For 12 cobalt-doped crystals, the change in volume per atom, density of states near the Fermi level, substitution energy and distance to the site's neighbours were calculated with PBEsol using the unnamed plane-wave code. The results are tabulated below.

```
crystal	crystal structure	defect	change in volume (%)	DOS within 0.4 eV of the Fermi level (states/eV per atom)	substitution energy (eV)	mean distance to neighbours (Å)
MnPd2	Pnma	Co-doped, cell of 24 atoms	-0.79	0.72	1.059	2.70
Ru	fcc	Co-doped, cell of 27 atoms	-0.82	1.03	0.266	2.65
Al2Ni3	P4/mmm	Co-doped, cell of 40 atoms	0.00	0.67	0.377	2.59
Ta2Ni	I4/mcm	Co-doped, cell of 24 atoms	-0.12	0.91	-0.067	2.56
NbAl5Ni2	I4/mmm	Co-doped, cell of 32 atoms	-0.25	0.33	0.041	2.56
Cu3Pt	Cu3Au type	Co-doped, cell of 32 atoms	-1.04	0.55	1.369	2.54
FeNi	P4/mmm	Co-doped, cell of 32 atoms	-0.05	0.83	0.017	2.47
MnFe2Si	Heusler	Co-doped, cell of 32 atoms	0.11	0.80	-0.101	2.39
Ni2Si3	P6_3/mmc	Co-doped, cell of 30 atoms	-0.21	0.29	-0.097	2.32
NaTiO2	R3m	Co-doped, cell of 28 atoms	0.63	0.38	3.455	2.16
RuB2	Pmmn	Co-doped, cell of 48 atoms	-0.78	0.27	0.742	2.11
NiB	Cmcm	Co-doped, cell of 24 atoms	-0.32	0.32	-0.391	2.11
```

Where the density of states near the Fermi level was higher, the distance to the site's neighbours was usually larger too. Against this, Co-doped MnFe2Si had a higher density of states near the Fermi level than Co-doped NbAl5Ni2 (0.80 states/eV per atom and 0.33 states/eV per atom), while its distance to the site's neighbours was smaller (2.39 Å and 2.56 Å). Co-doped Ta2Ni and Co-doped MnPd2 formed a further exception. Co-doped Ta2Ni had the higher density of states near the Fermi level (0.91 states/eV per atom against 0.72 states/eV per atom), yet its distance to the site's neighbours was smaller (2.56 Å against 2.70 Å).